## Calculated heat capacity at 300 K and bulk modulus of crystals of space group Im-3m

Included here are 14 crystals of space group Im-3m, each with its heat capacity at 300 K and bulk modulus. The calculations were carried out in UPET at the PET-OMAD-S level.

| crystal | isobaric heat capacity at 300 K (J/(K·mol of atoms)) | bulk modulus (GPa) |
|---|---|---|
| Mg4TlAg3 | 25.09 | 59 |
| Ta7W | 24.66 | 187 |
| Mg4AgAu3 | 24.65 | 81 |
| Sc4Ag3Rh | 24.62 | 99 |
| Y4CuIr3 | 24.54 | 118 |
| Sc4Cu3Ag | 24.41 | 90 |
| Sc4CuRu3 | 23.73 | 128 |
| Sc3AlIr4 | 23.27 | 182 |
| ScAl3Ir4 | 22.76 | 215 |
| Ti4BeRu3 | 22.69 | 182 |
| Al4RhIr3 | 22.64 | 219 |
| Al4Ni3Os | 22.60 | 178 |
| Al4Ru3Os | 22.46 | 213 |
| Al4CoRu3 | 22.30 | 200 |

Crystals with a higher heat capacity at 300 K generally have a lower bulk modulus, although the pattern is not without exceptions. The trend does not hold for Ta7W and Sc4Cu3Ag. Although Ta7W has the higher heat capacity at 300 K of the two (24.66 J/(K·mol of atoms) versus 24.41 J/(K·mol of atoms)), its bulk modulus of 187 GPa is higher than that of Sc4Cu3Ag (90 GPa).